Listed below are 11 crystals of space group P-4m2 that contain tin with their lattice parameter a, band gap and density. The values were calculated in SIESTA at the vdW-DF-cx level.

| crystal | a (Å) | band gap (eV) | density (g/cm³) |
|---|---|---|---|
| Ge2SnPb | 4.45 | 0.000 | 6.3 |
| NbGe2Sn | 4.25 | 0.000 | 5.3 |
| Si3Sn | 4.06 | 0.192 | 3.5 |
| HfSn3O8 | 3.60 | 0.944 | 7.9 |
| Si2GeSn | 4.12 | 0.168 | 4.1 |
| SiSnC2 | 3.33 | 1.077 | 5.4 |
| ZrSnO4 | 3.61 | 1.517 | 6.5 |
| SiGe2Sn | 4.15 | 0.000 | 4.7 |
| VGe2Sn | 4.28 | 0.000 | 5.0 |
| Si7Sn | 3.97 | 0.278 | 2.9 |
| GeSnPb2 | 4.66 | 0.000 | 7.0 |

Where the band gap was larger, the lattice parameter a was usually smaller. One counterexample was ZrSnO4, whose band gap of 1.517 eV was larger than that of HfSn3O8, at 0.944 eV. Its lattice parameter a, 3.61 Å, was nevertheless larger than the 3.60 Å found for HfSn3O8. Of the crystals in the table, GeSnPb2 had the largest lattice parameter a, at 4.66 Å, and SiSnC2 the smallest, at 3.33 Å. Averaged over the 6 crystals that contain germanium, the lattice parameter a was 4.32 Å. For the rest it was 3.71 Å.